## Density and basal-plane product of resistivity and mean free path in a set of crystals of three elements

The table below lists the density and basal-plane product of resistivity and mean free path of 9 crystals of three elements, as calculated with r2SCAN in the unnamed code.

| crystal | density (g/cm³) | basal-plane product of resistivity and mean free path (×10⁻¹⁶ Ω m²) |
|---|---|---|
| BaZnSi (P6_3/mmc) | 4.7 | 45.53 |
| Ti2CuAg (P3m1) | 6.9 | 24.85 |
| Y3Mg2In (P-3m1) | 4.4 | 22.43 |
| Zn2InN (R-3m) | 7.2 | 16.36 |
| Sc2SeS (R-3m) | 4.4 | 14.15 |
| Hf2AlC (R-3m) | 9.9 | 13.77 |
| Ta3MoN2 (P3m1) | 14.1 | 9.98 |
| TiAgIr2 (P4/mmm) | 15.1 | 8.98 |
| Ru2WMo (P4/mmm) | 13.7 | 4.12 |

A higher density is usually accompanied by a smaller basal-plane product of resistivity and mean free path in this table. An exception is Ti2CuAg compared with Sc2SeS. Its density is higher: 6.9 g/cm³ versus 4.4 g/cm³. Its basal-plane product of resistivity and mean free path is larger: 24.85 ×10⁻¹⁶ Ω m² versus 14.15 ×10⁻¹⁶ Ω m².